## Crystals of the CsCl type: lattice parameter a, bulk modulus and Grüneisen parameter

The table holds lattice parameter a, bulk modulus and Grüneisen parameter for 11 crystals of the CsCl type. The values come from PBEsol calculations run in Quantum ESPRESSO.

| crystal | a (Å) | bulk modulus (GPa) | Grüneisen parameter at 300 K |
|---|---|---|---|
| CuPd | 2.96 | 189.57 | 2.2 |
| MgRh | 3.08 | 128.62 | 1.7 |
| ReW | 3.12 | 357.81 | 2.4 |
| InRh | 3.19 | 175.55 | 2.4 |
| HfOs | 3.22 | 241.90 | 1.7 |
| ScPt | 3.26 | 151.67 | 2.8 |
| CdAg | 3.31 | 102.02 | 2.8 |
| ScAl | 3.34 | 81.31 | 1.6 |
| YRh | 3.38 | 122.21 | 1.7 |
| YAl | 3.56 | 67.31 | 1.5 |
| CaTl | 3.81 | 37.50 | 1.5 |

Lattice parameter a ranges from 2.96 Å for CuPd to 3.81 Å for CaTl. Lattice parameter a and bulk modulus tend to move in opposite directions in this table. Compare HfOs with MgRh: lattice parameter a 3.22 Å against 3.08 Å, bulk modulus 241.90 GPa against 128.62 GPa. The lattice parameter a of HfOs is larger, yet its bulk modulus is higher.